# Volume per atom and density of crystals that contain sulfur

Here you find 10 crystals that contain sulfur with their volume per atom and density, all calculated with PBE using VASP.

```
crystal     structure  volume per atom (Å³)  density (g/cm³)
MgZnS2          P-4m2                21.614              3.0
Zn2Cd2SeS3       Pmm2                23.838              4.6
Sn4TeSeS6          Cm                26.147              4.6
In2Ag2Se3S         C2                27.948              5.3
Ni2SeS          P-4m2                17.455              5.4
ZrS         NiAs type                17.718              5.8
Zn3Te2S         P-3m1                21.491              6.2
Ag3BiS3           R3c                23.743              6.3
CdHg3Te2S2       Cmm2                31.547              6.8
HfS          wurtzite                20.758              8.4
```

Of all entries, CdHg3Te2S2 has the largest volume per atom, at 31.547 Å³, and Ni2SeS the smallest, at 17.455 Å³. I find no clear connection between density and volume per atom among these crystals. We can write the density as mean atomic mass over volume per atom. Taking u and Å³ as units, the factor 1.6605 turns this into g/cm³. I find In2Ag2Se3S and Ni2SeS nearly matched in density (5.3 g/cm³, 5.4 g/cm³), while their volume per atom values (27.948 Å³, 17.455 Å³) are clearly different.